Comparing band gap and effective electron mass across crystals that contain nitrogen

The following table covers 6 crystals that contain nitrogen. It shows their calculated band gap and effective electron mass, obtained with LDA in VASP. The crystal structures were relaxed beforehand with HSE06+D3, a different method from the one used for these values. The mean atomic mass follows from the formula alone. No calculation of the crystal is needed for it. Calculations of this kind do not show whether all of these crystals can be made. Some of them exist only on paper.

| crystal | structure | band gap (eV) | electron mass (mₑ) | mean atomic mass (u) |
|---|---|---|---|---|
| H11C16N3 | P-1 | 1.83 | 5.719 | 8 |
| H4C8N | P-1 | 1.49 | 2.315 | 9 |
| H5C5N3O | P-1 | 2.03 | 2.233 | 9 |
| H4CSN2 | Pnma | 3.23 | 1.373 | 10 |
| TeH5C5N3 | P-1 | 1.12 | 1.394 | 17 |
| TeH4CN2 | Pnma | 2.60 | 1.151 | 21 |

Most crystals with a higher mean atomic mass have a smaller effective electron mass. This is a tendency, not a strict rule. TeH5C5N3 and H4CSN2 go against this tendency. TeH5C5N3 has the higher mean atomic mass of the two (17 u and 10 u), but its effective electron mass of 1.394 mₑ is larger than that of H4CSN2, which is 1.373 mₑ. The largest effective electron mass in this set belongs to H11C16N3, and the smallest effective electron mass belongs to TeH4CN2. Their values are 5.719 mₑ and 1.151 mₑ.